# Crystals that contain lead compared by density and mean nearest-neighbour distance

The table lists the density and mean nearest-neighbour distance of 13 crystals that contain lead, calculated with PBE in VASP. Compared with measurements, PBE tends to give slightly larger volumes and therefore slightly lower densities.

```
crystal              density (g/cm³)  mean nearest-neighbour distance (Å)
CsPbI3 (I4/mcm)                 4.71                               3.3851
TiAl2PbO6 (I-42m)               6.46                               1.9872
SnPb5Se2S4 (C2/m)               7.19                               2.9998
SnPb3Se4 (Pm-3m)                7.42                               3.0915
CaTi2PbO6 (I-42m)               6.07                               2.0931
SrHfTiPbO6 (I-4)                7.78                               2.1302
SrZrTiPbO6 (Pm)                 6.32                               2.0618
Sc2CdPbO6 (P-6m2)               5.93                               2.1257
Cd3PbTe4 (R3m)                  5.60                               2.9026
Cs2SnPbBr6 (P4/mmm)             4.20                               3.2093
PtMoPb2H12 (C2/m)               6.28                               1.7875
PbBi (rock salt)                9.90                               3.2677
Ge7Sn2Pb3 (P3m1)                6.20                               2.6538
```

PbBi and Cs2SnPbBr6 mark the two ends of the range in density, with 9.90 g/cm³ and 4.20 g/cm³. The table shows no clear relation between mean nearest-neighbour distance and density. The mean nearest-neighbour distance hardly separates Cs2SnPbBr6 (3.2093 Å) from PbBi (3.2677 Å), while the density does, with 4.20 g/cm³ against 9.90 g/cm³.